## Point defects in crystals that contain selenium and their gap between filled and empty levels and outward shift of the neighbours

For 6 point defects in crystals that contain selenium, the table gives the gap between filled and empty levels and outward shift of the neighbours. The calculations used rev-vdW-DF2 as implemented in VASP 6.6.1.

| crystal | crystal structure | defect | gap between filled and empty levels (eV) | mean outward shift of neighbours (Å) |
|---|---|---|---|---|
| GeBiSbSe4 | – | Se-on-Ge antisite, sheet, cell of 28 atoms | 0.09 | 0.3 |
| GeSb2Se4 | R3m | Se-on-Ge antisite, cell of 28 atoms | 0.09 | 0.2 |
| PdPtSe2S2 | P2_1/c | Se-on-Pd antisite, cell of 24 atoms | 0.20 | 0.2 |
| WTeSe | P-6m2 | Te-on-Se antisite, −0.5% biaxial strain in the (0001) plane, cell of 24 atoms | 0.74 | 0.0 |
| Mo2SeS3 | P-6m2 | S vacancy (site 1 of 3), cell of 35 atoms | 0.19 | 0.0 |
| W2SeS3 | P3m1 | S vacancy (site 2 of 3), cell of 23 atoms | 0.60 | -0.1 |

Crystals with a larger gap between filled and empty levels mostly have a smaller outward shift of the neighbours. An exception is the Se-on-Pd antisite in PdPtSe2S2. Its gap between filled and empty levels is larger than that of the S vacancy in Mo2SeS3 (0.20 eV against 0.19 eV), but its outward shift of the neighbours is larger: 0.2 Å against 0.0 Å. For the 3 crystals that contain sulfur, the mean outward shift of the neighbours is 0.0 Å, against 0.2 Å for the rest.